# Crystals of space group I4/mcm that contain gold and their formation energy and mean nearest-neighbour distance

Each row of the table is one of 7 crystals of space group I4/mcm that contain gold. The columns give the formation energy and mean nearest-neighbour distance. These are results of PBE calculations in VASP.

<table>
<tr><th>crystal</th><th>formation energy (eV/atom)</th><th>mean nearest-neighbour distance (Å)</th></tr>
<tr><td>InAuTe2</td><td>0.13</td><td>3.00</td></tr>
<tr><td>Na2Au</td><td>-0.28</td><td>3.00</td></tr>
<tr><td>KAu4Sn2</td><td>-0.25</td><td>2.89</td></tr>
<tr><td>GaAuTe2</td><td>0.09</td><td>2.86</td></tr>
<tr><td>AlAuTe2</td><td>0.04</td><td>2.80</td></tr>
<tr><td>KAu4Ge2</td><td>-0.13</td><td>2.74</td></tr>
<tr><td>Ga2Au</td><td>-0.13</td><td>2.65</td></tr>
</table>

No crystal in the table has a formation energy above that of InAuTe2, which is 0.13 eV/atom. No crystal has one below that of Na2Au, which is -0.28 eV/atom. Sort the crystals by mean nearest-neighbour distance. The formation energy then follows no clear trend. The mean formation energy is 0.09 eV/atom for the 3 crystals that contain tellurium. It is -0.20 eV/atom for the others.